## Table of volume per atom, maximum atomic spin moment and band gap on the k-point mesh for crystals that contain caesium

The following 10 crystals that contain caesium are shown with volume per atom, maximum atomic spin moment and band gap on the k-point mesh. The calculations used PBE+U and were run in VASP. Zero stands for any gap under 0.1 eV. The mean atomic mass comes from the chemical formula, not from the calculations.

\begin{tabular}{lrrrr}
\hline
crystal & volume per atom (Å³) & max. spin moment of an atom (μB) & mean atomic mass (u) & gap on the k-point mesh (eV) \\
\hline
Cs2MnTlF6 (R-3m) & 24.0 & 4.60 & 63.91 & 0.00 \\
CsCrSn3O8 (Cm) & 14.1 & 2.97 & 51.46 & 1.44 \\
Cs2NiGe2O6 (C222\_1) & 18.2 & 1.78 & 51.43 & 2.73 \\
Cs2MnI6O18 (R-3) & 17.9 & 3.16 & 50.75 & 1.70 \\
Cs2CrCuF6 (I4/mmm) & 18.2 & 2.93 & 49.54 & 1.62 \\
Cs3Ni2F9 (P6\_3/mmc) & 18.9 & 2.29 & 49.08 & 2.41 \\
Cs2RbMn3F9 (P6\_3/mmc) & 17.4 & 4.66 & 45.81 & 4.27 \\
CsNbCo2O6 (Pmn2\_1) & 18.5 & 2.86 & 43.97 & 1.65 \\
CsRbCo2F8 (P4/nmm) & 16.4 & 3.23 & 40.69 & 2.29 \\
CsCoNO4 (Pna2\_1) & 14.8 & 2.66 & 38.55 & 2.69 \\
\hline
\end{tabular}

Of these crystals, Cs2RbMn3F9 has the largest maximum atomic spin moment, at 4.66 μB. Cs2NiGe2O6 has the smallest maximum atomic spin moment, at 1.78 μB. No clear link between band gap on the k-point mesh and maximum atomic spin moment appears in these data. Averaged over the 3 crystals that contain manganese, the maximum atomic spin moment is 4.14 μB. For the others it is 2.67 μB.